For 16 crystals of space group P3m1, this entry gives mean nearest-neighbour distance, density of states near the Fermi level and formation energy as obtained from RPBE calculations in VASP.

| crystal | mean nearest-neighbour distance (Å) | DOS within 0.2 eV of the Fermi level (states/eV per atom) | formation energy (eV/atom) |
|---|---|---|---|
| Ag2AuSb | 2.975 | 0.3 | 0.1051 |
| GaInSbP | 2.624 | 0.2 | -0.0848 |
| FeNi2Pt | 2.557 | 1.2 | -0.0230 |
| FeNi2Rh | 2.553 | 1.5 | 0.0306 |
| Ni2Pt2IrSi4 | 2.379 | 0.4 | -0.3201 |
| Ni2Pt2RuSi4 | 2.376 | 0.4 | -0.2535 |
| ZrHfWN3 | 2.234 | 0.5 | -0.9240 |
| TaNbC | 2.208 | 0.3 | -0.5834 |
| ZrHfCrN3 | 2.198 | 0.3 | -1.1303 |
| Ta3WC2 | 2.182 | 0.3 | -0.5091 |
| Ta3MoC2 | 2.180 | 0.3 | -0.5298 |
| ZrHfAlN3 | 2.170 | 0.2 | -1.2820 |
| Ta3VC2 | 2.160 | 0.3 | -0.5839 |
| TiTaN | 2.143 | 0.3 | -1.0093 |
| TiNbN | 2.137 | 0.3 | -0.9954 |
| CdCu2O3 | 2.029 | 0.8 | -0.4557 |

- Ag2AuSb shows the highest formation energy in the table (0.1051 eV/atom), while ZrHfAlN3 shows the lowest (-1.2820 eV/atom).
- Crystals with a larger mean nearest-neighbour distance tend to have a higher formation energy as well.
- Compared with CdCu2O3, ZrHfCrN3 has a larger mean nearest-neighbour distance, 2.198 Å against 2.029 Å. Even so, its formation energy of -1.1303 eV/atom is lower than that of CdCu2O3, -0.4557 eV/atom.
- A mean formation energy of -1.0682 eV/atom holds for the 5 crystals that contain nitrogen. For the remaining crystals it is -0.2916 eV/atom.
- Similar mean nearest-neighbour distance does not imply similar formation energy: Ta3MoC2 (2.180 Å, -0.5298 eV/atom) and ZrHfAlN3 (2.170 Å, -1.2820 eV/atom) show this.

As with all calculations of this kind, the results do not show whether each crystal can be made, and some exist only on paper.